Calculated formation energy and density of crystals of two elements

This table presents the formation energy and density of 11 crystals of two elements. The values were computed with r2SCAN+D3(BJ)-ATM using the unnamed code.

\begin{tabular}{lrr}
\hline
crystal & formation energy (eV/atom) & density (g/cm³) \\
\hline
PdPt (R-3m) & -0.0476 & 16.744 \\
CuPd (R-3m) & -0.0739 & 10.641 \\
AuPd (R-3m) & -0.0756 & 15.686 \\
AgPd (R-3m) & -0.0808 & 11.276 \\
AuSn (NiAs type) & -0.1409 & 11.530 \\
ThCd2 (P6/mmm) & -0.2122 & 10.093 \\
InAu (NiAs type) & -0.2711 & 11.727 \\
SnO2 (P3\_221) & -1.4741 & 5.199 \\
SnO2 (fluorite) & -1.6445 & 7.736 \\
SiO2 (P3\_221) & -3.0391 & 2.685 \\
CeO2 (fluorite) & -3.7415 & 7.150 \\
\hline
\end{tabular}

A higher formation energy is usually accompanied by a higher density in this table. An exception is CuPd compared with InAu. Its formation energy is higher: −0.0739 eV/atom versus −0.2711 eV/atom. Its density is lower: 10.641 g/cm³ versus 11.727 g/cm³. Of all the entries, PdPt shows the highest density (16.744 g/cm³) and SiO2 the lowest (2.685 g/cm³). For the 4 crystals that contain oxygen, the density averages 5.692 g/cm³. The other crystals have a mean value of 12.528 g/cm³. Along the series CuPd 10.641 g/cm³, AgPd 11.276 g/cm³, AuPd 15.686 g/cm³, which differ only in one element from the same group, the density becomes larger at each step.